### Electron affinity and band gap of films that contain tellurium

Below are calculated values of the electron affinity and band gap for 10 films that contain tellurium, obtained with LDA in GPAW. The geometries used here come from earlier relaxations with HSE06.

```
crystal            crystal structure    film  electron affinity (eV)  band gap (eV)
In2GeTe(110)                   I-42d   9.0 Å                     3.9            0.8
Zn2BeTeSe2(11-20)               P3m1   9.9 Å                     4.0            1.7
Sn2Te5(100)                     C2/m  17.5 Å                     4.1            0.7
Pb3TeSe2(110)                   P2/m   7.6 Å                     4.2            0.7
TeO2(100)                 P2_12_12_1  10.7 Å                     4.2            2.7
Ga2GeTe(110)                   I-42d   8.4 Å                     4.3            0.6
Sc2TeS2(010)                    Immm   5.1 Å                     4.3            1.6
ZnAlSbTe(11-20)                  R3m   6.5 Å                     4.6            0.7
Ag2SnTe2Se(010)               Cmc2_1  13.4 Å                     4.8            0.2
SrGeTeO6(11-20)                 P312  10.2 Å                     5.3            1.8
```

We see no clear connection between the band gap and the electron affinity among these crystals. Of all the crystals listed, SrGeTeO6(11-20) has the largest electron affinity (5.3 eV) and In2GeTe(110) the smallest (3.9 eV).